The table lists electron affinity, ionisation energy and surface energy for 8 films that contain nitrogen. All values were obtained from LDA calculations in SIESTA 5.4.2.

```
crystal,crystal structure,film,electron affinity (eV),ionisation energy (eV),surface energy (J/m²)
ScAlN2(110),P4/mmm,10.7 Å,2.618,3.7,1.388
ScInN2(110),P4/mmm,11.5 Å,3.867,4.0,1.231
Al4PN3(11-20),P3m1,6.5 Å,3.531,5.0,1.339
ZnSiN2(11-20),P3m1,7.6 Å,4.118,5.3,1.641
ZnSnN2(11-20),R3m,6.8 Å,5.126,5.4,1.622
InAlN2(110),I-42d,9.9 Å,4.310,5.5,2.217
InN(110),zinc blende,7.1 Å,4.824,5.6,1.628
Si3N4(0001),P6_3/m,7.3 Å,4.189,5.9,3.271
```

A higher ionisation energy mostly goes with a higher surface energy, though not in every case. Compared with ScAlN2(110), ScInN2(110) has a higher ionisation energy (4.0 eV versus 3.7 eV) and yet a lower surface energy (1.231 J/m² versus 1.388 J/m²).